### Computed band gap, mean nearest-neighbour distance and net spin moment per atom for sheets that contain oxygen

The table below holds the band gap, mean nearest-neighbour distance and net spin moment per atom of 12 sheets that contain oxygen. All values were calculated with PBEsol in VASP 6.6.1.

| crystal | band gap (eV) | mean nearest-neighbour distance (Å) | net moment per atom (μB) |
|---|---|---|---|
| OsReO6 | 0.0 | 1.82 | 0.13 |
| V2FeO6 | 0.0 | 1.91 | 0.49 |
| TiVO4 | 0.0 | 1.93 | 0.17 |
| CuSnO2 | 0.0 | 2.00 | 0.07 |
| CuSn3O4 | 0.0 | 2.04 | 0.07 |
| AlFeCl2O2 | 0.0 | 2.04 | 0.73 |
| CrClO | 0.6 | 2.08 | 1.00 |
| VCrCl2O2 | 0.0 | 2.08 | 0.83 |
| TiCrCl2O2 | 0.0 | 2.10 | 0.67 |
| VBrO | 0.0 | 2.13 | 0.67 |
| Cr2SBr2O | 0.3 | 2.26 | 1.00 |
| Cr4S3Br4O | 0.3 | 2.28 | 1.00 |

Of the crystals listed, Cr4S3Br4O has the largest mean nearest-neighbour distance, at 2.28 Å, and OsReO6 the smallest mean nearest-neighbour distance, at 1.82 Å. A larger net spin moment per atom mostly goes with a larger mean nearest-neighbour distance. An exception is V2FeO6: its net spin moment per atom is larger than that of CuSn3O4 (0.49 μB against 0.07 μB), yet its mean nearest-neighbour distance is smaller (1.91 Å against 2.04 Å).